### Films that contain copper: mean nearest-neighbour distance and surface energy

These are calculated values, not measured ones: mean nearest-neighbour distance and surface energy for 16 films that contain copper, computed with CHGNet 0.3.0 using the chgnet package.

| crystal | crystal structure | film | mean nearest-neighbour distance (Å) | surface energy (J/m²) |
|---|---|---|---|---|
| SrCu2Sb2(100) | P4/nmm | 6.8 Å | 2.75 | 0.34 |
| CuBi(10-10) | NiAs type | 15.0 Å | 2.69 | 0.37 |
| Hf2NiCu(010) | Amm2 | 9.7 Å | 2.58 | 1.37 |
| CuPt(10-10) | R-3m | 4.7 Å | 2.55 | 1.19 |
| FeCu(11-20) | R-3m | 6.2 Å | 2.47 | 1.48 |
| TlCuSe2(110) | I-42d | 6.2 Å | 2.44 | 0.15 |
| CuBr(110) | zinc blende | 10.1 Å | 2.43 | 0.03 |
| NiCu(11-20) | R-3m | 3.7 Å | 2.42 | 1.72 |
| InCuSe2(110) | I-42d | 4.2 Å | 2.41 | 0.18 |
| GaCuSe2(110) | I-42d | 6.0 Å | 2.39 | 0.22 |
| CuCl(11-20) | wurtzite | 7.7 Å | 2.21 | -0.05 |
| NaCu4S4(11-20) | P-3m1 | 3.8 Å | 2.21 | 0.23 |
| SrCu2O3(100) | Cmmm | 6.0 Å | 2.01 | 0.60 |
| InCuO2(11-20) | R-3m | 10.1 Å | 1.91 | 0.49 |
| CuO(101) | P4_2/mmc | 10.1 Å | 1.90 | 0.48 |
| Cu2O(111) | Pn-3m | 7.5 Å | 1.83 | 0.51 |

The extremes of the mean nearest-neighbour distance are SrCu2Sb2(100) at 2.75 Å and Cu2O(111) at 1.83 Å. For this set, knowing the surface energy tells you little about the mean nearest-neighbour distance.